## Density, minimum direct gap and formation energy for a set of crystals of two elements

Below are 6 crystals of two elements with their density, minimum direct gap and formation energy, all computed with PBEsol using VASP.

```
crystal,density (g/cm³),minimum direct gap (eV),formation energy (eV/atom)
Te2Se7 (P1),5.82,0.2,-0.0076
Si3As4 (P31c),4.00,0.3,0.1122
GeS2 (P3_221),3.36,1.8,-0.2582
Ge3N4 (I-43d),5.77,1.9,-0.1602
GeC (wurtzite),5.92,2.9,0.3618
SiO2 (Pnma),2.68,5.6,-2.7540
```

Of all entries, GeC reaches the highest formation energy, 0.3618 eV/atom, while SiO2 has the lowest formation energy, −2.7540 eV/atom. Crystals with a higher formation energy tend to have a higher density. An exception: Si3As4 has a higher formation energy than Te2Se7 (0.1122 eV/atom against −0.0076 eV/atom), yet its density is lower (4.00 g/cm³ against 5.82 g/cm³).